Calculated refractive index, Poisson's ratio and shear modulus of crystals that contain gallium

Here 8 crystals that contain gallium are set side by side by their refractive index, Poisson's ratio and shear modulus. Every value was computed with PBE using the unnamed code.

```
crystal         structure  long-wavelength refractive index  Poisson's ratio  shear modulus (GPa)
KGaF4               I-4m2                              1.40            0.319                  7.5
Y2Al2GaInN6            P1                              2.46            0.323                 58.6
CsGaF4              I-4m2                              1.41            0.344                  4.2
ScAl2GaIn2N6           Cm                              2.51            0.305                 68.3
ZnAlGaSe4             I-4                              2.63            0.237                 23.8
GaP           zinc blende                              3.26            0.227                 51.2
ScGa2N3            P6_3mc                              2.54            0.306                 68.6
RbGaF4              I-4m2                              1.39            0.318                  6.3
```

At one end of the range stands GaP, whose refractive index of 3.26 is the highest here. At the other end is RbGaF4, with 1.39. As a rule, crystals with a higher refractive index here have a lower Poisson's ratio, though the pattern is not without exceptions. The comparison between Y2Al2GaInN6 and RbGaF4 breaks the pattern. The refractive index is 2.46 for Y2Al2GaInN6 and 1.39 for RbGaF4, but the Poisson's ratio of Y2Al2GaInN6, 0.323, is higher than the 0.318 found for RbGaF4. A mean refractive index of 1.40 for the 3 crystals that contain fluorine stands against 2.68 for all the others.